Computed values for germanium-doped crystals: maximum atomic spin moment and change in volume per atom

The table lists the maximum atomic spin moment and change in volume per atom of 11 germanium-doped crystals, calculated with r2SCAN in the unnamed plane-wave code.

| crystal | crystal structure | defect | max. spin moment of an atom (μB) | change in volume (%) |
|---|---|---|---|---|
| AlFeCo2 | Heusler | Ge-doped, cell of 32 atoms | 2.977 | 0.23 |
| AlFe3 | Fm-3m | Ge-doped, cell of 32 atoms | 2.653 | -0.31 |
| NiO | R-3m | Ge-doped, cell of 64 atoms | 1.602 | 2.06 |
| BaTiO3 | R3m | Ge-doped, cell of 35 atoms | 0.657 | 6.50 |
| BeSe | zinc blende | Ge-doped, cell of 54 atoms | 0.452 | 0.32 |
| CdSiAs2 | I-42d | Ge-doped, cell of 32 atoms | 0.207 | 0.29 |
| Al3GaO6 | Cm | Ge-doped, cell of 40 atoms | 0.168 | 1.56 |
| ZnAlGaSe4 | I-4 | Ge-doped, cell of 35 atoms | 0.157 | 0.69 |
| GaN | I-4m2 | Ge-doped, −2.4% biaxial strain in the (001) plane, cell of 32 atoms | 0.140 | 3.54 |
| NbBiO4 | Pnna | Ge-doped, cell of 48 atoms | 0.121 | -0.46 |
| Sr2As | I4/mmm | Ge-doped, cell of 30 atoms | 0.060 | 0.02 |

No clear connection between the change in volume per atom and the maximum atomic spin moment can be read from this table. No crystal in the table has a change in volume per atom above that of Ge-doped BaTiO3, which is 6.50 %, and none has one below that of Ge-doped NbBiO4, which is -0.46 %.